For 18 elemental crystals, I calculated Fermi velocity, volume per atom and density of states near the Fermi level with rVV10 in VASP, and the table collects them.

| crystal | structure | mean Fermi velocity (×10⁵ m/s) | volume per atom (Å³) | DOS within 0.2 eV of the Fermi level (states/eV per atom) |
|---|---|---|---|---|
| Na | bcc | 10.91 | 34.74 | 0.44 |
| Mo | bcc | 7.65 | 16.19 | 0.63 |
| Fe | bcc | 3.95 | 11.45 | 1.00 |
| Ag | hcp | 13.19 | 18.20 | 0.29 |
| Pd | fcc | 2.69 | 15.76 | 2.40 |
| Te | Pm-3m | 15.26 | 34.07 | 0.60 |
| Cu | fcc | 10.89 | 12.18 | 0.31 |
| Ta | P6/mmm | 4.45 | 19.06 | 1.10 |
| Li | fcc | 7.91 | 19.61 | 0.49 |
| Ag | C2/m | 13.86 | 18.14 | 0.28 |
| W | bcc | 7.79 | 16.53 | 0.45 |
| Au | fcc | 13.06 | 18.67 | 0.30 |
| Re | fcc | 7.03 | 15.42 | 0.88 |
| Rh | fcc | 5.63 | 14.46 | 1.44 |
| Fe | fcc | 3.76 | 10.73 | 1.46 |
| Ti | P6/mmm | 2.12 | 17.16 | 1.04 |
| Tc | fcc | 6.50 | 14.88 | 1.16 |
| Ir | fcc | 7.30 | 15.06 | 1.01 |

Crystals with a higher Fermi velocity mostly have a lower density of states near the Fermi level, though not in every case. Compare Te with Cu: Te has the higher Fermi velocity, 15.26 ×10⁵ m/s against 10.89 ×10⁵ m/s, while its density of states near the Fermi level of 0.60 states/eV per atom is higher than the 0.31 states/eV per atom of Cu. The highest density of states near the Fermi level in the table belongs to Pd at 2.40 states/eV per atom, and the lowest to Ag (C2/m) at 0.28 states/eV per atom.